Table of calculated formation energy, minimum direct gap and maximum zone-centre phonon frequency without LO shift: crystals that contain caesium

We calculate the formation energy, minimum direct gap and maximum zone-centre phonon frequency without LO shift of 15 crystals that contain caesium with PBE, using Quantum ESPRESSO 7.5, and collect the values in the table below. The mean atomic mass column derives from the formula of each crystal, not from the calculations.

```
crystal                    formation energy (eV/atom)  minimum direct gap (eV)  mean atomic mass (u)  max. phonon at Γ, no LO shift (cm⁻¹)
CsH (CsCl type)                               −0.1247                      2.8                 66.96                                294.08
CsAu (CsCl type)                              −0.3223                      1.8                164.94                                 45.55
CsAg3O2 (P-3m1)                               −0.4170                      1.5                 81.42                                495.66
Cs2Mg2BiSb (P4mm)                             −0.5398                      0.8                107.53                                237.09
CsClO4 (F-43m)                                −0.6509                      5.3                 38.73                               1043.33
CsCu3O2 (P-3m1)                               −0.7355                      1.5                 59.26                                598.47
Cs2Au2Br3Cl3 (Fmm2)                           −1.0427                      0.9                100.58                                316.19
CsPbI3 (cubic perovskite)                     −1.1431                      1.5                144.16                                 62.43
CsBiO2 (R-3m)                                 −1.1862                      1.5                 93.47                                367.12
Cs2PtCl6 (Fm-3m)                              −1.3295                      2.0                 74.84                                317.71
CsPbBrCl2 (P4/mmm)                            −1.5160                      1.9                 98.18                                105.83
CsAgF2 (P4/mmm)                               −1.6609                      1.9                 69.69                                256.20
CsTlBrF (P4mm)                                −1.7752                      2.8                109.05                                205.82
CsNaCl2 (R-3m)                                −1.8695                      4.6                 56.70                                153.71
Cs2GeF6 (Fm-3m)                               −2.8098                      6.0                 50.27                                551.23
```

A higher maximum zone-centre phonon frequency without LO shift tends to go with a lower mean atomic mass in this table. CsBiO2 departs from this tendency: its maximum zone-centre phonon frequency without LO shift is higher than that of CsNaCl2 (367.12 cm⁻¹ against 153.71 cm⁻¹), yet its mean atomic mass is higher (93.47 u against 56.70 u). The highest maximum zone-centre phonon frequency without LO shift belongs to CsClO4 (1043.33 cm⁻¹), the lowest to CsAu (45.55 cm⁻¹).